**Results for crystals of space group Imm2: density, formation energy and mean nearest-neighbour distance**

Listed below are 9 crystals of space group Imm2 with their density, formation energy and mean nearest-neighbour distance, as obtained from PBE calculations in VASP 6.6.1. The column for the mean atomic mass is derived from the chemical formula of each crystal.

| crystal | density (g/cm³) | formation energy (eV/atom) | mean atomic mass (u) | mean nearest-neighbour distance (Å) |
|---|---|---|---|---|
| SrHfAl2O6 | 6.519 | -3.06 | 41.61 | 1.971 |
| MgCdSn2O4 | 4.985 | -1.39 | 54.77 | 2.111 |
| Mg4Te2SeS | 4.140 | -1.00 | 57.93 | 2.704 |
| Zn2CdTeS2 | 4.824 | -0.59 | 72.48 | 2.471 |
| CoNiRu | 10.363 | 0.12 | 72.90 | 2.511 |
| TaWMo2Si4Ge4 | 8.982 | -0.22 | 79.96 | 2.667 |
| Ga5Sb4N | 5.530 | -0.03 | 84.97 | 2.413 |
| Al2In3Sb5 | 4.950 | -0.13 | 100.72 | 2.751 |
| SnPb4Te4Se | 7.519 | -0.41 | 153.69 | 3.167 |

At the upper end of the range of formation energy lies CoNiRu with 0.12 eV/atom. At the lower end lies SrHfAl2O6 with -3.06 eV/atom. In general, a higher formation energy goes with a higher mean atomic mass in this table, although the relation does not hold for every pair. One deviation is found for CoNiRu and SnPb4Te4Se. The formation energy is 0.12 eV/atom for CoNiRu and -0.41 eV/atom for SnPb4Te4Se, while the mean atomic mass is 72.90 u and 153.69 u, so the mean atomic mass of CoNiRu is lower despite its higher formation energy.